Work function, density of states near the Fermi level and surface energy computed for films that contain niobium

Below are work function, density of states near the Fermi level and surface energy of 14 films that contain niobium. All values were calculated in VASP 6.6.1 with PBEsol.

```
crystal           crystal structure    film  work function (eV)  DOS within 0.2 eV of the Fermi level (states/eV per atom)  surface energy (J/m²)
Nb2Mo3(110)                  I4/mmm   6.7 Å               4.658                                                      1.087                    3.0
Nb2WMo(010)                    Cmmm   4.5 Å               4.605                                                      1.079                    2.8
Ti2Ta2Nb2C3(001)               C2/m  21.7 Å               4.533                                                      0.602                    2.7
NbGa3(100)                   I4/mmm   9.4 Å               4.506                                                      0.474                    1.8
Nb2W3(110)                     C2/m   8.5 Å               4.366                                                      0.694                    3.4
Ta2NbN3(010)                   Imm2   4.5 Å               4.293                                                      0.707                    3.5
NbWMoSi6(100)                  Fmm2   9.1 Å               4.200                                                      0.576                    2.4
ScNbSiGe(010)                Pmc2_1  15.5 Å               4.152                                                      0.576                    2.3
NbSi2(0001)                  P6_422   6.6 Å               4.137                                                      0.887                    2.5
TiNbN2(10-10)                 P-3m1  10.1 Å               4.081                                                      0.542                    2.0
NbVN2(11-20)                   P3m1   7.7 Å               3.899                                                      0.600                    1.7
HfTi2Nb3C6(100)                C2/m  13.3 Å               3.898                                                      0.362                    1.9
Nb2CN(11-20)                   R-3m   9.4 Å               3.789                                                      0.485                    2.9
ScNbC2(11-20)                  R-3m   9.5 Å               3.521                                                      0.296                    3.2
```

- A higher density of states near the Fermi level tends to go with a larger work function, with some exceptions.
- Compared with NbGa3(100), NbSi2(0001) has the higher density of states near the Fermi level (0.887 states/eV per atom against 0.474 states/eV per atom), yet its work function of 4.137 eV is smaller than the 4.506 eV of NbGa3(100).
- Averaged over the 3 crystals that contain molybdenum, the work function is 4.488 eV. Over the others it is 4.107 eV.
- Of all entries, Nb2Mo3(110) has the largest work function and ScNbC2(11-20) the smallest work function, at 4.658 eV and 3.521 eV.